The table summarizes the band gaps computed for 6 crystals that contain tellurium, using the LDA method as implemented in Quantum ESPRESSO 7.5. The geometries used here were obtained from an earlier relaxation with r2SCAN. The values of the mean atomic mass are derived from the composition alone and are not results of the calculations. Smaller band gaps than measured are usually obtained with LDA.

```
crystal    structure  mean atomic mass (u)  band gap (eV)
IrTe2           C2/m                149.14            0.0
AlSnTe2       P4/mmm                100.22            0.0
GeSb2Te4        R-3m                118.08            0.0
GaAgTeS   I2_12_12_1                 84.31            0.4
ZnAlSbTe         R3m                 85.43            1.0
BeTeO4           I-4                 33.43            2.8
```

In most cases, the mean atomic mass is lower where the band gap is larger. This tendency is not followed by ZnAlSbTe and GaAgTeS. Although the band gap of ZnAlSbTe is larger (1.0 eV against 0.4 eV), its mean atomic mass of 85.43 u is higher than the 84.31 u of GaAgTeS.